# Results for films with (001) faces that contain oxygen: surface energy and mean nearest-neighbour distance

I ran SevenNet-0 calculations in SevenNet for 7 films with (001) faces that contain oxygen, and the table gives their surface energy and mean nearest-neighbour distance.

| crystal | crystal structure | film | surface energy (J/m²) | mean nearest-neighbour distance (Å) |
|---|---|---|---|---|
| CaO(001) | rock salt | 11.9 Å | 0.6 | 2.3683 |
| ZnO(001) | rock salt | 12.8 Å | 0.6 | 2.1511 |
| ZnSnO3(001) | C2/m | 5.9 Å | 0.6 | 1.9592 |
| GdGaO3(001) | C2/m | 5.8 Å | 1.3 | 1.9337 |
| ZrTiO4(001) | I4_1/a | 7.8 Å | 0.8 | 1.8986 |
| IrO2(001) | rutile | 4.8 Å | 1.8 | 1.8979 |
| SiO2(001) | P4_12_12 | 7.1 Å | 1.9 | 1.5890 |

The surface energy and the mean nearest-neighbour distance tend to move in opposite directions in this set. An exception to this is GdGaO3(001). Its surface energy (1.3 J/m²) is higher than that of ZrTiO4(001) (0.8 J/m²), yet its mean nearest-neighbour distance (1.9337 Å) is larger than the 1.8986 Å of ZrTiO4(001).